Band gaps of crystals of space group Pmm2

This table holds band gaps for 14 crystals of space group Pmm2. The calculations used HSE06 as implemented in VASP 6.6.1. The relaxed structures come from PBEsol. Unlike the other columns, the mean atomic mass follows directly from the formula.

| crystal | band gap (eV) | mean atomic mass (u) |
|---|---|---|
| TiTlSeO | 0.0 | 87 |
| Ca3BiP | 0.0 | 72 |
| MgCrPBr | 0.0 | 47 |
| Si2GeSn | 0.6 | 62 |
| Al2Ga2BiSb3 | 0.8 | 96 |
| Al4Bi2SbP | 0.9 | 85 |
| In2AsP | 0.9 | 84 |
| AlGaInSb3 | 0.9 | 96 |
| Al6Sb3AsP2 | 1.0 | 55 |
| Al2GaInSb4 | 1.1 | 91 |
| BaCaAsI | 1.2 | 95 |
| BaCaPI | 1.3 | 84 |
| AlGaInAs3 | 1.3 | 73 |
| ZnCdSeS | 2.1 | 72 |

In this set, the band gap does not follow the mean atomic mass in any clear way. Compare Ca3BiP and AlGaInAs3. Their mean atomic mass is almost the same, 72 u and 73 u, but the band gap differs: 0.0 eV against 1.3 eV.

These results say nothing about whether all the crystals can be made. Some exist only in calculations.